The table lists 8 films that contain nitrogen with their density of states near the Fermi level and work function. All values were calculated with LDA in Quantum ESPRESSO. Before these calculations, all structures were relaxed with PBE.

```
crystal          crystal structure    film  DOS within 0.2 eV of the Fermi level (states/eV per atom)  work function (eV)
ZrNbN2(11-20)                P-6m2   9.2 Å                                                      0.579                 4.0
ZrN(001)                 rock salt  11.5 Å                                                      0.352                 2.7
TiNb2CN2(10-10)              P-3m1  10.7 Å                                                      0.424                 4.3
VMoN2(10-10)                 P-3m1   9.7 Å                                                      0.516                 4.7
TaN(11-20)                 WC type  10.3 Å                                                      0.439                 4.7
TaNbN2(11-20)                P-6m2   8.9 Å                                                      0.375                 4.3
NbN(11-20)                 WC type   7.4 Å                                                      0.589                 4.3
Ti2N(100)                   rutile  12.4 Å                                                      0.905                 3.5
```

The work function and the density of states near the Fermi level show no clear relation in this table. The largest value of the density of states near the Fermi level is 0.905 states/eV per atom, for Ti2N(100). The smallest is 0.352 states/eV per atom, for ZrN(001).